# Films with (010) faces: work function and density of states near the Fermi level

For 10 films with (010) faces we calculated the work function and density of states near the Fermi level with r2SCAN in VASP, and the results are gathered in the table below. Structure relaxation was done separately with PBEsol before the calculations shown here.

\begin{tabular}{lrrrr}
\hline
crystal & crystal structure & film & work function (eV) & DOS within 0.2 eV of the Fermi level (states/eV per atom) \\
\hline
WP2(010) & Cmc2\_1 & 11.1 Å & 5.0 & 0.32 \\
Sc4Hf2Pt9Si6(010) & – & 13 Å, Hf at the surface & 4.2 & 0.34 \\
TiAs2(010) & Pnnm & 16.4 Å & 4.9 & 0.47 \\
MgCu2O3(010) & Pmmn & 14.0 Å & 5.5 & 0.48 \\
NiCu2Sn(010) & P2\_1/m & 6.4 Å & 4.7 & 0.49 \\
ZrTiMo2C4(010) & C2/m & 6.2 Å & 3.8 & 0.50 \\
Pt2Te3Se(010) & Cm & 8.0 Å & 5.0 & 0.57 \\
CoNi2Pt2(010) & Imm2 & 7.2 Å & 5.1 & 0.96 \\
NbMo2(010) & Fmmm & 4.5 Å & 4.5 & 0.99 \\
NiCu2Pt(010) & C2/m & 3.9 Å & 4.7 & 1.37 \\
\hline
\end{tabular}

The density of states near the Fermi level does not follow the work function in any recognisable pattern across this set. Looking at the work function, the values span from 3.8 eV for ZrTiMo2C4(010) to 5.5 eV for MgCu2O3(010).